Electron affinity, ionisation energy and minimum direct gap across a set of films that contain selenium

The table lists the electron affinity, ionisation energy and minimum direct gap of 7 films that contain selenium, all calculated with PBE+D3(BJ) in GPAW. Before these calculations, the structures had been relaxed with r2SCAN.

| crystal | crystal structure | film | electron affinity (eV) | ionisation energy (eV) | minimum direct gap (eV) |
|---|---|---|---|---|---|
| BeSe(110) | zinc blende | 9.2 Å | 1.68 | 5.91 | 4.2 |
| Na4SeS(101) | P4/mmm | 7.7 Å | 1.75 | 3.99 | 2.2 |
| MgSe(11-20) | wurtzite | 10.6 Å | 3.33 | 6.19 | 2.9 |
| MgCdSe2(11-20) | R3m | 4.3 Å | 3.44 | 6.11 | 2.7 |
| Zn2CdSeS2(11-20) | P3m1 | 7.9 Å | 3.96 | 5.86 | 1.9 |
| CdSe(10-10) | wurtzite | 11.4 Å | 4.49 | 5.71 | 1.2 |
| TlCuSe2(110) | I-42d | 8.3 Å | 4.69 | 4.89 | 0.2 |

MgSe(11-20) has the highest ionisation energy in the table, 6.19 eV, while Na4SeS(101) has the lowest, 3.99 eV. Sort by ionisation energy and the minimum direct gap mostly climbs along, though a few crystals step out of line. CdSe(10-10) breaks this: its ionisation energy is higher than that of Na4SeS(101), 5.71 eV against 3.99 eV, yet its minimum direct gap is smaller, 1.2 eV against 2.2 eV. Compare BeSe(110) and Zn2CdSeS2(11-20): the ionisation energy is almost equal (5.91 eV against 5.86 eV), the minimum direct gap is not (4.2 eV against 1.9 eV).